This table covers 11 crystals that contain nitrogen. The effective electron mass, shear modulus, longitudinal speed of sound and transverse speed of sound shown for each were calculated with r2SCAN, with the unnamed plane-wave code as the code.

```json
[
  {"crystal": "Th2BrN2Cl", "structure": "P2_1/m", "electron mass (mₑ)": 0.71, "shear modulus (GPa)": 40, "longitudinal speed of sound (km/s)": 3.823, "transverse speed of sound (km/s)": 2.21},
  {"crystal": "Ge2N2O", "structure": "Cmc2_1", "electron mass (mₑ)": 0.32, "shear modulus (GPa)": 66, "longitudinal speed of sound (km/s)": 6.163, "transverse speed of sound (km/s)": 3.80},
  {"crystal": "AlIn3N4", "structure": "Pm", "electron mass (mₑ)": 0.10, "shear modulus (GPa)": 69, "longitudinal speed of sound (km/s)": 6.260, "transverse speed of sound (km/s)": 3.31},
  {"crystal": "Si3GeSn2N8", "structure": "Pm", "electron mass (mₑ)": 0.34, "shear modulus (GPa)": 71, "longitudinal speed of sound (km/s)": 7.653, "transverse speed of sound (km/s)": 3.85},
  {"crystal": "AlGa2In3N6", "structure": "P3m1", "electron mass (mₑ)": 0.11, "shear modulus (GPa)": 75, "longitudinal speed of sound (km/s)": 6.511, "transverse speed of sound (km/s)": 3.47},
  {"crystal": "Hf2SN2", "structure": "P6_3/mmc", "electron mass (mₑ)": 0.44, "shear modulus (GPa)": 79, "longitudinal speed of sound (km/s)": 5.404, "transverse speed of sound (km/s)": 2.84},
  {"crystal": "AlGa3In2N6", "structure": "P3m1", "electron mass (mₑ)": 0.13, "shear modulus (GPa)": 85, "longitudinal speed of sound (km/s)": 6.878, "transverse speed of sound (km/s)": 3.74},
  {"crystal": "Lu2Si3N4O3", "structure": "P-42_1m", "electron mass (mₑ)": 0.50, "shear modulus (GPa)": 102, "longitudinal speed of sound (km/s)": 6.901, "transverse speed of sound (km/s)": 3.96},
  {"crystal": "AlIn2N3", "structure": "Immm", "electron mass (mₑ)": 0.15, "shear modulus (GPa)": 125, "longitudinal speed of sound (km/s)": 7.126, "transverse speed of sound (km/s)": 4.12},
  {"crystal": "Si3N4", "structure": "P6_3/m", "electron mass (mₑ)": 0.50, "shear modulus (GPa)": 131, "longitudinal speed of sound (km/s)": 11.593, "transverse speed of sound (km/s)": 6.41},
  {"crystal": "Sc4AlInN6", "structure": "C2/m", "electron mass (mₑ)": 0.43, "shear modulus (GPa)": 147, "longitudinal speed of sound (km/s)": 8.989, "transverse speed of sound (km/s)": 5.38}
]
```

Of all the crystals listed, Th2BrN2Cl has the largest effective electron mass at 0.71 mₑ, while AlIn3N4 has the smallest at 0.10 mₑ. The transverse speed of sound and the effective electron mass appear unrelated in this table, at least in any clear way.

Not every crystal here is known to be makeable. Calculations like these cannot show that, and some exist only on paper.